For 20 crystals that contain gallium, the densities of states near the Fermi level were calculated with LDA, using GPAW 26.7.0, and the results are collected in the following table. It should be kept in mind that the mean atomic mass depends only on the formula and is not a computed result.

<table>
<tr><th>crystal</th><th>DOS within 0.2 eV of the Fermi level (states/eV per atom)</th><th>mean atomic mass (u)</th></tr>
<tr><td>Mn3GaN (Pm-3m)</td><td>0.67</td><td>50</td></tr>
<tr><td>GaInCo4 (P-6m2)</td><td>1.71</td><td>70</td></tr>
<tr><td>LaGa3Pd (I-4m2)</td><td>0.41</td><td>91</td></tr>
<tr><td>GaMo3 (Pm-3n)</td><td>0.43</td><td>89</td></tr>
<tr><td>GaNi3N (Pm-3m)</td><td>0.36</td><td>52</td></tr>
<tr><td>Ga5Cd (P-6m2)</td><td>0.35</td><td>77</td></tr>
<tr><td>GaS (NiAs type)</td><td>0.27</td><td>51</td></tr>
<tr><td>La2GaCdAg4 (R-3m)</td><td>0.54</td><td>111</td></tr>
<tr><td>GaSe (NiAs type)</td><td>0.28</td><td>74</td></tr>
<tr><td>AlGaCo2 (Heusler)</td><td>0.57</td><td>54</td></tr>
<tr><td>Li2GaPt (F-43m)</td><td>0.33</td><td>70</td></tr>
<tr><td>Li2GaIr (F-43m)</td><td>0.28</td><td>69</td></tr>
<tr><td>GaFe2As (P2_1)</td><td>1.11</td><td>64</td></tr>
<tr><td>GaGeSbSe4 (I-4m2)</td><td>0.31</td><td>83</td></tr>
<tr><td>GaBiSbP (Pmm2)</td><td>0.37</td><td>108</td></tr>
<tr><td>TaGaPt2 (Heusler)</td><td>0.63</td><td>160</td></tr>
<tr><td>Ba2GaSbS6 (Fm-3m)</td><td>0.45</td><td>66</td></tr>
<tr><td>GaCo2Re (Heusler)</td><td>1.75</td><td>93</td></tr>
<tr><td>GaInBiP (Pmm2)</td><td>0.08</td><td>106</td></tr>
<tr><td>ZrGaIr4 (F-43m)</td><td>0.97</td><td>155</td></tr>
</table>

The mean atomic mass and the density of states near the Fermi level appear to vary independently of each other in this set. If the crystals that contain cobalt are taken separately, 3 in number, their mean density of states near the Fermi level is found to be 1.34 states/eV per atom, compared with 0.46 states/eV per atom for the remainder. The calculations do not decide whether all the crystals can be made, and some of them have not been made at all.